**Debye temperature and shear modulus of crystals of space group Fmm2**

Tabulated are calculated Debye temperature and shear modulus (MACE-MPA-0, MACE 0.3.16) for 8 crystals of space group Fmm2. Unlike the other columns, the mean atomic mass is fixed by the formula alone.

| crystal | elastic Debye temperature (K) | mean atomic mass (u) | shear modulus (GPa) |
|---|---|---|---|
| Na4Mg2Se3S | 241.50 | 41.0 | 11.80 |
| MnCoNi2B2 | 587.64 | 42.1 | 106.51 |
| Al2B2Sb3P | 289.21 | 59.0 | 26.42 |
| Ta2V2CN3 | 511.01 | 64.7 | 116.85 |
| Al2Ni12BiSb | 358.39 | 68.1 | 56.11 |
| CdCu2SnSe2S2 | 224.20 | 72.5 | 18.90 |
| Fe3Ni4Ir2 | 406.95 | 87.4 | 94.24 |
| MnFePt | 329.98 | 102.0 | 70.08 |

The Debye temperature is highest for MnCoNi2B2, at 587.64 K, and lowest for CdCu2SnSe2S2, at 224.20 K. Debye temperature and shear modulus tend to increase together across the table. Counter to this, the shear modulus of Na4Mg2Se3S (11.80 GPa) is lower than that of CdCu2SnSe2S2 (18.90 GPa), although Na4Mg2Se3S has the higher Debye temperature (241.50 K against 224.20 K). A mean Debye temperature of 450.99 K holds for the 3 crystals that contain nickel, compared with 319.18 K for the others.